Each of the 7 crystals of space group C2/m that contain phosphorus in the table was calculated with PET-OMAD-S in UPET 0.3.1, and the rows give the resulting longitudinal speed of sound, lattice parameter c and entropy at 298 K.

| crystal | longitudinal speed of sound (km/s) | c (Å) | entropy at 298 K (J/(K·mol of atoms)) |
|---|---|---|---|
| Ca6As2PI3 | 3.901 | 7.74 | 39.28 |
| Ca6AsP2I3 | 4.053 | 7.73 | 38.18 |
| SrCaCd4P4 | 4.425 | 7.42 | 36.03 |
| Ba3SrLi4P4 | 4.574 | 7.70 | 32.76 |
| BaSr3Li4P4 | 5.020 | 7.59 | 30.91 |
| TaP2 | 5.857 | 7.47 | 23.53 |
| NbP2 | 6.946 | 7.50 | 22.21 |

In the entropy at 298 K column, the top value is found for Ca6As2PI3 and the bottom value for NbP2, 39.28 J/(K·mol of atoms) and 22.21 J/(K·mol of atoms) respectively. In this table the longitudinal speed of sound and the entropy at 298 K rank the crystals in precisely opposite orders. For the 3 crystals that contain calcium, the entropy at 298 K averages 37.83 J/(K·mol of atoms). The others average 27.35 J/(K·mol of atoms).